**A table of crystals that contain nitrogen with their minimum direct gap, effective electron mass and effective hole mass**

Here we collect 10 crystals that contain nitrogen together with their minimum direct gap, effective electron mass and effective hole mass. Every value was calculated with PBE+D3, using CP2K. We did not relax the structures with the same method: that step had already been done with PBEsol. Whether all of these crystals can be made is not something these calculations reveal. Some exist only on paper.

<table>
<tr><th>crystal</th><th>minimum direct gap (eV)</th><th>electron mass (mₑ)</th><th>hole mass (mₑ)</th></tr>
<tr><td>ZnSiN2 (R3m)</td><td>0.9</td><td>0.271</td><td>0.648</td></tr>
<tr><td>Cd4Si2GeSnN8 (P1)</td><td>1.3</td><td>0.187</td><td>1.260</td></tr>
<tr><td>GaN (wurtzite)</td><td>1.9</td><td>0.171</td><td>0.446</td></tr>
<tr><td>SiGe5N8 (F-43m)</td><td>2.0</td><td>0.363</td><td>0.714</td></tr>
<tr><td>Mg2SiSnN4 (I-4)</td><td>2.7</td><td>0.269</td><td>1.057</td></tr>
<tr><td>Zn2SiGeN4 (Pc)</td><td>2.9</td><td>0.265</td><td>1.068</td></tr>
<tr><td>GaAl3N4 (P-43m)</td><td>3.5</td><td>0.434</td><td>0.634</td></tr>
<tr><td>Al5GaN6 (P31m)</td><td>3.8</td><td>0.293</td><td>0.648</td></tr>
<tr><td>AlGaB2N4 (Cm)</td><td>4.0</td><td>0.699</td><td>0.686</td></tr>
<tr><td>AlN (wurtzite)</td><td>4.1</td><td>0.303</td><td>0.667</td></tr>
</table>

Knowing the effective hole mass of a crystal in this table tells us little about its effective electron mass. Of the crystals in the table, 5 contain silicon. Their mean effective hole mass is 0.949 mₑ, while that of the others is 0.616 mₑ. The effective hole mass ranges from 0.446 mₑ for GaN up to 1.260 mₑ for Cd4Si2GeSnN8.